# Films with (001) faces that contain oxygen: calculated ionisation energy and surface energy

The table below gives the ionisation energy and surface energy for 9 films with (001) faces that contain oxygen. All values were obtained from r2SCAN+rVV10 calculations carried out in the unnamed plane-wave code.

```
crystal	crystal structure	film	ionisation energy (eV)	surface energy (J/m²)
MoPbO4(001)	I4_1/a	12.3 Å	7.2	0.5
BaMoO4(001)	I4_1/a	6.3 Å	7.0	0.5
CdO(001)	rock salt	18.8 Å	5.0	1.0
ZnMoO4(001)	P2/c	7.3 Å	7.9	1.3
MgO(001)	rock salt	12.6 Å	5.5	1.3
ZrSiO4(001)	I4_1/a	10.5 Å	7.7	1.4
TiO2(001)	I4_1/amd	7.2 Å	6.5	1.4
TaInO4(001)	P2/c	7.8 Å	6.9	1.8
BeO(001)	P4_2/mnm	12.1 Å	7.3	2.2
```

The ionisation energy and the surface energy vary largely independently of one another in the present data. Averaged over the 3 crystals that contain molybdenum, the surface energy is 0.8 J/m², against 1.5 J/m² for the others. MoPbO4(001) and BeO(001) have nearly the same ionisation energy (7.2 eV and 7.3 eV) but clearly different values of the surface energy (0.5 J/m² and 2.2 J/m²).